Table of band gaps for crystals that contain magnesium

The following table contains calculated values: the band gaps of 13 crystals that contain magnesium, obtained with PBE+D3(BJ) in VASP. All structures were first relaxed with PBEsol, and the calculations were then performed on them. The mean atomic mass follows from the formula and is therefore not a calculated result.

| crystal | mean atomic mass (u) | band gap (eV) |
|---|---|---|
| MgBi (WC type) | 116.64 | 0.00 |
| Mg2Zn3Se5 (R3m) | 63.96 | 1.62 |
| MgCdSeS (Cm) | 61.94 | 1.63 |
| MgZnCd2O4 (P3m1) | 47.31 | 0.23 |
| MgSnN2 (R3m) | 42.76 | 0.00 |
| MgZn4CdO6 (Cm) | 41.19 | 0.82 |
| Mg2Zn3S5 (R3m) | 40.51 | 2.43 |
| Mg2BrCl3 (P-6m2) | 39.14 | 2.94 |
| Mg2ZnCdO4 (Pmm2) | 36.30 | 1.35 |
| LiMgAs (P4/nmm) | 35.39 | 0.00 |
| Mg2GeSnO6 (Cm) | 33.59 | 0.35 |
| Ca4Mg7Zn (Amm2) | 32.99 | 0.00 |
| MgGeO3 (Cm) | 28.99 | 0.25 |

In this table, the mean atomic mass and the band gap show no clear relation. Although the mean atomic mass is almost equal for MgZn4CdO6 (41.19 u) and Mg2Zn3S5 (40.51 u), the band gap differs markedly, at 0.82 eV against 2.43 eV. As is usual for PBE+D3(BJ), the calculated band gaps are expected to be smaller than measured values.